We computed the lattice parameter a and maximum zone-centre phonon frequency without LO shift of 16 crystals of the CsCl type at the r2SCAN level in VASP 6.6.1, and the table gathers the values. We include the mean atomic mass for reference. It is obtained from the formula, not computed.

```
crystal  a (Å)  mean atomic mass (u)  max. phonon at Γ, no LO shift (cm⁻¹)
TaMo      3.22                   138                                227.38
TiNi      2.99                    53                                211.67
NiGe      2.94                    66                                139.56
VCu       2.94                    57                                205.81
ScNi      3.15                    52                                202.38
BeAu      2.95                   103                                272.77
LaIn      3.96                   127                                 98.70
ScIr      3.22                   119                                213.80
NbCu      3.11                    78                                159.30
KI        4.29                    83                                 77.59
MnCo      2.84                    57                                274.99
CoW       3.00                   121                                224.54
TaRu      3.16                   141                                141.10
InPt      3.29                   155                                125.70
CaCd      3.83                    76                                146.54
SrIn      4.06                   101                                111.09
```

Broadly, where the lattice parameter a is larger, the maximum zone-centre phonon frequency without LO shift is lower. TaMo and NiGe run against this pattern. TaMo has the larger lattice parameter a (3.22 Å vs. 2.94 Å), and still its maximum zone-centre phonon frequency without LO shift, 227.38 cm⁻¹, is higher than the 139.56 cm⁻¹ found for NiGe. At the top end of the lattice parameter a values sits KI with 4.29 Å. At the bottom end is MnCo with 2.84 Å. NiGe (2.94 Å) and BeAu (2.95 Å) match closely in lattice parameter a. Their maximum zone-centre phonon frequency without LO shift, however, is 139.56 cm⁻¹ and 272.77 cm⁻¹, respectively. Splitting the table, we find a mean lattice parameter a of 3.77 Å for the 3 crystals that contain indium and of 3.20 Å for all others.